**Point defects in crystals that contain magnesium: density of states near the Fermi level, maximum shift of a host atom, outward shift of the neighbours and defect formation energy**

A table of 7 point defects in crystals that contain magnesium is given below, with the density of states near the Fermi level, maximum shift of a host atom, outward shift of the neighbours and defect formation energy of each. These quantities were computed with PBE, and the unnamed code was used for the calculations.

```
crystal    crystal structure                                                        defect  DOS within 0.4 eV of the Fermi level (states/eV per atom)  max. shift of a host atom (Å)  mean outward shift of neighbours (Å)  defect formation energy (eV)
MgCd4O5                 Immm                     O vacancy (site 1 of 3), cell of 29 atoms                                                       0.03                           0.07                                 -0.05                          2.77
MgAlAu2             P6_3/mmc                           Au-on-Al antisite, cell of 32 atoms                                                       0.24                           0.13                                  0.13                          0.81
Mg2ZnAg              Heusler                           Zn-on-Mg antisite, cell of 32 atoms                                                       0.28                           0.08                                 -0.07                          0.40
CaMgHf2P4             P4/mmm                                  Mg vacancy, cell of 31 atoms                                                       0.37                           0.11                                 -0.04                          3.37
MgIn5                  P-62m  Mg-on-In antisite (next to 10 In and 2 Mg), cell of 36 atoms                                                       0.48                           0.21                                 -0.03                         -0.07
La4Mg3Zn               Im-3m                                  Mg vacancy, cell of 31 atoms                                                       1.09                           0.09                                 -0.08                          0.99
La6MgIn                   Cm                    La vacancy (site 5 of 6), cell of 23 atoms                                                       1.39                           0.19                                 -0.04                          1.37
```

The smallest maximum shift of a host atom in this set, 0.07 Å, belongs to the O vacancy in MgCd4O5, and the largest maximum shift of a host atom, 0.21 Å, belongs to the Mg-on-In antisite in MgIn5. As a rule, crystals with a larger maximum shift of a host atom are seen to have a larger outward shift of the neighbours as well, although there are exceptions. Not all crystals follow the trend, as the Mg vacancy in La4Mg3Zn and the O vacancy in MgCd4O5 show. The maximum shift of a host atom is larger for the Mg vacancy in La4Mg3Zn (0.09 Å versus 0.07 Å), but the outward shift of the neighbours of the Mg vacancy in La4Mg3Zn, -0.08 Å, is smaller than that of the O vacancy in MgCd4O5, -0.05 Å.

The defect energies are given for neutral defects, with atoms exchanged with the pure elements.